### The band gap and surface energy of films with (10-10) faces that contain fluorine

This table brings together 8 films with (10-10) faces that contain fluorine and reports their band gap and surface energy, which we compute with PBEsol in VASP.

```
crystal         crystal structure    film  band gap (eV)  surface energy (J/m²)
ZnSnF6(10-10)                 R-3   6.0 Å            2.4                   0.51
YF3(10-10)                  P-3m1  17.0 Å            7.2                   0.38
Li2ZrF6(10-10)              P-31m  17.2 Å            6.8                   0.28
LiAuF6(10-10)                 R-3   5.8 Å            0.7                   0.54
LiAgF2(10-10)                R-3m   5.1 Å            1.3                   0.41
AlF3(10-10)                  R-3c   5.7 Å            6.0                   0.96
Ag2F(10-10)             CdI2 type   7.6 Å            0.0                   0.74
LuF3(10-10)                 P-3m1   6.7 Å            6.6                   0.33
```

The band gap ranges from 0.0 eV for Ag2F(10-10) to 7.2 eV for YF3(10-10). The surface energy and the band gap mostly move in opposite directions in this table. AlF3(10-10) and LiAuF6(10-10) run against this trend: AlF3(10-10) has the higher surface energy (0.96 J/m² against 0.54 J/m²), yet its band gap is larger, 6.0 eV against 0.7 eV.